Each row of the table is one of 10 crystals of space group I4mm that contain oxygen. The columns give the mean nearest-neighbour distance, band gap and lattice parameter c. All entries were obtained with SCAN in VASP. Whether all of these crystals can be made is not settled by calculations of this kind. Some are known only on paper.

| crystal | mean nearest-neighbour distance (Å) | band gap (eV) | c (Å) |
|---|---|---|---|
| VWO5 | 1.82 | 0.000 | 8.926 |
| TiWO5 | 1.84 | 1.016 | 9.187 |
| WSnO5 | 1.85 | 2.523 | 9.266 |
| ZrWO5 | 1.87 | 1.751 | 9.684 |
| LaMgAlO4 | 1.87 | 3.183 | 11.474 |
| Ti2SnPbO6 | 1.97 | 1.459 | 8.999 |
| LaMgScO4 | 1.98 | 3.216 | 11.808 |
| LaLuMgO4 | 2.04 | 3.357 | 12.013 |
| LaYMgO4 | 2.07 | 3.233 | 12.145 |
| BaSrTi2O6 | 2.09 | 2.168 | 7.990 |

BaSrTi2O6 has the largest mean nearest-neighbour distance of the table, 2.09 Å. VWO5 has the smallest, 1.82 Å. The table shows a tendency. A larger mean nearest-neighbour distance usually comes with a larger band gap. An exception appears with Ti2SnPbO6 and WSnO5. With 1.97 Å, Ti2SnPbO6 has the larger mean nearest-neighbour distance, while WSnO5 has 1.85 Å. The band gap of Ti2SnPbO6, 1.459 eV, is smaller than the 2.523 eV of WSnO5. A similar mean nearest-neighbour distance does not imply a similar band gap. Ti2SnPbO6 has 1.97 Å and LaMgScO4 has 1.98 Å. The band gaps are 1.459 eV and 3.216 eV.